Crystals of space group C2 that contain selenium: formation energy and band gap

For 9 crystals of space group C2 that contain selenium, the formation energy and band gap were calculated at the PBE+D3(BJ) level using VASP. The results are collected in the following table.

\begin{tabular}{lrr}
\hline
crystal & formation energy (eV/atom) & band gap (eV) \\
\hline
CuSbP2Se6 & -0.10 & 0.68 \\
SeS2 & -0.05 & 1.41 \\
ZnHg2Se3 & -0.28 & 0.71 \\
AuSbP2Se6 & -0.05 & 0.81 \\
ZrTa2PtSe8 & -0.73 & 0.00 \\
MgTiP2Se6 & -0.54 & 0.00 \\
NiPSeS2 & -0.26 & 0.00 \\
TaSeS & -0.96 & 0.00 \\
AgSbP2Se6 & -0.12 & 0.88 \\
\hline
\end{tabular}

In the series CuSbP2Se6 0.68 eV, AgSbP2Se6 0.88 eV, AuSbP2Se6 0.81 eV, one element moves down a group of the periodic table, but the band gap does not change in one direction throughout. As a rule, though not without exception, a crystal with a larger band gap also has a higher formation energy. Compare ZnHg2Se3 and CuSbP2Se6: the band gap is 0.71 eV for ZnHg2Se3 and 0.68 eV for CuSbP2Se6, so ZnHg2Se3 has the larger band gap. Its formation energy, however, is lower: -0.28 eV/atom against -0.10 eV/atom.